Here you find 12 germanium vacancies with their defect formation energy and maximum gap near the Fermi level, each calculated with r2SCAN in GPAW.

```
crystal     crystal structure                                                defect  defect formation energy (eV)  max. gap near the Fermi level (eV)
Ge4Te3S                    Pm   Ge vacancy (next to 1 S and 5 Te), cell of 31 atoms                           0.4                                 0.3
MgGeCS                   Pmm2                          Ge vacancy, cell of 31 atoms                           4.7                                 0.3
SiGe3                    C2/m  Ge vacancy (next to 2 Ge and 2 Si), cell of 31 atoms                           3.5                                 0.2
HfGeO4                 I4_1/a                          Ge vacancy, cell of 23 atoms                          11.1                                 3.3
SiGe2SnO8                  P2            Ge vacancy (site 2 of 2), cell of 23 atoms                          11.4                                 1.8
Si5Ge7N16                  P1            Ge vacancy (site 6 of 7), cell of 27 atoms                           9.1                                 3.2
Ge3N4                    P31c            Ge vacancy (site 1 of 2), cell of 27 atoms                           9.2                                 0.8
Ge2SiN4                 I-42d                          Ge vacancy, cell of 27 atoms                           8.1                                 1.5
HfGe2SnO8                 I-4            Ge vacancy (site 1 of 2), cell of 23 atoms                          10.7                                 1.9
Ge5SnN8                    Pm            Ge vacancy (site 4 of 5), cell of 27 atoms                           9.0                                 0.4
Ti2Pt2SiGe                R3m                          Ge vacancy, cell of 23 atoms                           3.9                                 0.2
Si2Ge3SnN8                 Pm            Ge vacancy (site 3 of 3), cell of 27 atoms                           9.0                                 1.2
```

- In general, a larger maximum gap near the Fermi level goes with a higher defect formation energy in this table.
- The Ge vacancy in Ge4Te3S and the Ge vacancy in Ti2Pt2SiGe go against the tendency. The maximum gap near the Fermi level of the Ge vacancy in Ge4Te3S is larger (0.3 eV, compared with 0.2 eV), and still its defect formation energy is lower: 0.4 eV compared with 3.9 eV.
- If you average the maximum gap near the Fermi level over the 3 crystals that contain oxygen, you get 2.3 eV. For the remaining crystals you get 0.9 eV.

For the defect energies, we use neutral defects and exchange atoms with the pure elements.